**Films that contain chlorine: electron affinity and band gap**

For a first look at films that contain chlorine, the table shows the electron affinity and band gap of 6 of them, as calculated with HSE06@PBE in GPAW. Before these calculations, the crystal structures had been relaxed with a different method, PBEsol.

```
crystal             crystal structure                               film  electron affinity (eV)  band gap (eV)
Si3GeCl(010)                        –  13 Å, H-capped, Cl at the surface                     4.9          1.088
Si3Cl(0001)                         –  10 Å, H-capped, Cl at the surface                     4.5          1.354
Zr3Si3N6Cl2F4(010)                  –             7 Å, Cl at the surface                     2.5          4.265
Na3Li2Cl5(001)                      –            14 Å, Li at the surface                     1.9          6.261
K2BrCl(11-20)                    R-3m                              9.0 Å                     1.4          5.225
LiCl(001)                   rock salt                             10.2 Å                     0.9          7.101
```

The band gap and the electron affinity tend to move in opposite directions: where the band gap is larger, the electron affinity is mostly smaller. Here is one case that does not fit: the band gap is 6.261 eV for Na3Li2Cl5(001) and 5.225 eV for K2BrCl(11-20), while the electron affinity is 1.9 eV for Na3Li2Cl5(001) and 1.4 eV for K2BrCl(11-20), so Na3Li2Cl5(001) has the larger electron affinity of the two.